Computed values of density, longitudinal speed of sound, Poisson's ratio and estimated Vickers hardness for crystals of space group Pmn2_1 that contain phosphorus

VASP 6.6.1 calculations at the PBEsol level were carried out for 8 crystals of space group Pmn2_1 that contain phosphorus, and the resulting density, longitudinal speed of sound, Poisson's ratio and estimated Vickers hardness are tabulated below.

| crystal | density (g/cm³) | longitudinal speed of sound (km/s) | Poisson's ratio | estimated Vickers hardness (GPa) |
|---|---|---|---|---|
| In2AsP | 5.204 | 4.3 | 0.297 | 4 |
| InBAsP | 5.149 | 5.6 | 0.244 | 8 |
| Ga2AsP | 4.777 | 5.4 | 0.241 | 7 |
| GaBPN | 4.489 | 8.6 | 0.209 | 19 |
| AlGaPN | 3.883 | 7.0 | 0.287 | 9 |
| GaAlP2 | 3.248 | 6.8 | 0.264 | 7 |
| B2PN | 3.233 | 12.5 | 0.155 | 31 |
| Al2PN | 2.820 | 8.2 | 0.313 | 8 |

The longitudinal speed of sound ranges from 4.3 km/s for In2AsP to 12.5 km/s for B2PN. The longitudinal speed of sound is mostly higher where the estimated Vickers hardness is higher. This tendency is not followed by InBAsP and GaAlP2. Although InBAsP has the higher estimated Vickers hardness (8 GPa against 7 GPa), its longitudinal speed of sound is lower (5.6 km/s against 6.8 km/s).